We list 19 films with (11-20) faces that contain silver in the table below. Each row shows the surface energy and mean nearest-neighbour distance of one crystal. These values were computed with EAM in LAMMPS 22 Jul 2025.

\begin{tabular}{lrrrr}
\hline
crystal & crystal structure & film & surface energy (J/m²) & mean nearest-neighbour distance (Å) \\
\hline
Ag(11-20) & P6\_3/mmc & 8.6 Å & 1.08 & 2.811 \\
Ag3Au(11-20) & R-3m & 8.8 Å & 1.10 & 2.782 \\
Al6Ag(11-20) & R-3 & 11.3 Å & 1.11 & 2.775 \\
AlAg(11-20) & R-3m & 10.2 Å & 1.13 & 2.788 \\
Al3Ag(11-20) & P-6m2 & 4.3 Å & 1.15 & 2.734 \\
Ag6Au(11-20) & R-3 & 3.8 Å & 1.17 & 2.733 \\
Al2NiAg(11-20) & R3m & 5.7 Å & 1.18 & 2.592 \\
CuAg(11-20) & R-3m & 4.1 Å & 1.19 & 2.616 \\
AlCuAg2(11-20) & P3m1 & 8.5 Å & 1.20 & 2.663 \\
Al2CuAg(11-20) & P-6m2 & 8.5 Å & 1.25 & 2.651 \\
AgAu2Pd(11-20) & P-6m2 & 5.8 Å & 1.26 & 2.698 \\
NiAg(11-20) & WC type & 4.0 Å & 1.31 & 2.542 \\
CoAg(11-20) & R-3m & 8.1 Å & 1.31 & 2.569 \\
AlCu2Ag2(11-20) & R3m & 4.2 Å & 1.33 & 2.606 \\
CoCuAg(11-20) & P3m1 & 6.6 Å & 1.40 & 2.511 \\
Cu2Ag(11-20) & P-3m1 & 4.0 Å & 1.43 & 2.532 \\
CoCu2Ag(11-20) & P3m1 & 5.2 Å & 1.47 & 2.502 \\
Cu3AgPt(11-20) & R3m & 5.5 Å & 1.75 & 2.532 \\
AgPt(11-20) & R-3m & 9.7 Å & 1.83 & 2.663 \\
\hline
\end{tabular}

Crystals with a larger mean nearest-neighbour distance mostly have a lower surface energy. AgPt(11-20) and NiAg(11-20) go against this tendency. The mean nearest-neighbour distance of AgPt(11-20) is larger, at 2.663 Å against 2.542 Å. Yet its surface energy is higher, at 1.83 J/m² against 1.31 J/m². AgPt(11-20) has the highest surface energy in the table, at 1.83 J/m². Ag(11-20) has the lowest, at 1.08 J/m². Al2CuAg(11-20) and AgPt(11-20) have nearly the same mean nearest-neighbour distance, 2.651 Å and 2.663 Å. Their surface energy differs clearly, with 1.25 J/m² against 1.83 J/m².